Table of refractive index and lattice parameter c for crystals of space group R-3 that contain oxygen

All values in the table below are results of calculations with PBE in VASP 6.6.1. They give the refractive index and lattice parameter c of 13 crystals of space group R-3 that contain oxygen.

| crystal | long-wavelength refractive index | c (Å) |
|---|---|---|
| Ti2SnPbO6 | 2.49 | 17.8458 |
| SnPbBi2O6 | 2.41 | 14.7287 |
| La2MgTiO6 | 2.28 | 13.5465 |
| Sc2AlBiO6 | 2.22 | 14.0476 |
| Sc2SnPbO6 | 2.22 | 15.3338 |
| Li2TaPO6 | 2.16 | 12.9802 |
| Li2TaSbO6 | 2.16 | 13.7658 |
| Y2ScAlO6 | 2.11 | 13.2378 |
| KBiO3 | 2.04 | 18.5712 |
| LiAsO3 | 1.90 | 14.4880 |
| LiSbO3 | 1.89 | 14.7752 |
| NaSbO3 | 1.82 | 16.2630 |
| Al2O3 | 1.78 | 13.5632 |

A relation between the lattice parameter c and the refractive index is not apparent from these data. Of the crystals listed, 3 contain lead. Their mean refractive index is 2.37, while that of the others is 2.04. Although the lattice parameter c of SnPbBi2O6 (14.7287 Å) is close to that of LiSbO3 (14.7752 Å), their refractive index differs markedly: 2.41 against 1.89.